We calculated the degree of spin polarisation near the Fermi level and Fermi velocity of 8 crystals that contain manganese. The method was PBEsol, and the program was GPAW 26.7.0.

```
crystal            degree of spin polarisation (%)  mean Fermi velocity (×10⁵ m/s)
VMnP2 (P-3m1)                                 11.3                            2.53
BaMnPd2 (P4/mmm)                              12.0                            4.62
LaMg2Mn (P4/mmm)                              12.6                            3.32
Mn2NiSi (F-43m)                               24.1                            1.50
VMnSb2 (P-3m1)                                28.0                            2.19
MnAu2Sn (Heusler)                             34.1                            7.80
MnCo3 (R-3m)                                  39.6                            2.64
MnMo (Cmmm)                                   40.4                            4.18
```

We see no clear link between the degree of spin polarisation near the Fermi level and the Fermi velocity in these data.